Listed below are 7 point defects in crystals that contain gallium together with their maximum gap near the Fermi level and maximum atomic spin moment. These values were obtained from calculations with HSEsol performed in the unnamed code. The crystal structures had been relaxed beforehand with r2SCAN.

```json
[
  {"crystal": "AlGaIn2As2P2", "crystal structure": "Fmm2", "defect": "Fe-doped, cell of 32 atoms", "max. gap near the Fermi level (eV)": 0.8, "max. spin moment of an atom (μB)": 3.69},
  {"crystal": "Al3GaO6", "crystal structure": "Cm", "defect": "Al vacancy (site 2 of 3), cell of 29 atoms", "max. gap near the Fermi level (eV)": 3.0, "max. spin moment of an atom (μB)": 0.75},
  {"crystal": "Sc2GaIn2N5", "crystal structure": "Cm", "defect": "N interstitial, cell of 31 atoms", "max. gap near the Fermi level (eV)": 1.6, "max. spin moment of an atom (μB)": 0.20},
  {"crystal": "Ga3InAs4", "crystal structure": "P-43m", "defect": "As interstitial, cell of 33 atoms", "max. gap near the Fermi level (eV)": 0.3, "max. spin moment of an atom (μB)": 0.14},
  {"crystal": "Sc3GaO6", "crystal structure": "R-3", "defect": "Cd-doped, cell of 40 atoms", "max. gap near the Fermi level (eV)": 5.2, "max. spin moment of an atom (μB)": 0.12},
  {"crystal": "AlGa3O6", "crystal structure": "R3", "defect": "Zn-doped, cell of 40 atoms", "max. gap near the Fermi level (eV)": 4.6, "max. spin moment of an atom (μB)": 0.11},
  {"crystal": "Sc2AlGaO6", "crystal structure": "R3", "defect": "Si-doped, cell of 40 atoms", "max. gap near the Fermi level (eV)": 5.7, "max. spin moment of an atom (μB)": 0.08}
]
```

The maximum atomic spin moment ranged from 0.08 μB for Si-doped Sc2AlGaO6 to 3.69 μB for Fe-doped AlGaIn2As2P2. The maximum atomic spin moment and the maximum gap near the Fermi level tended to move in opposite directions: where the maximum atomic spin moment was larger, the maximum gap near the Fermi level was usually smaller. This did not hold for the Al vacancy in Al3GaO6 and the As interstitial in Ga3InAs4. The maximum atomic spin moment of the Al vacancy in Al3GaO6, 0.75 μB, exceeded that of the As interstitial in Ga3InAs4, 0.14 μB, but the maximum gap near the Fermi level of the Al vacancy in Al3GaO6 was larger, at 3.0 eV against 0.3 eV.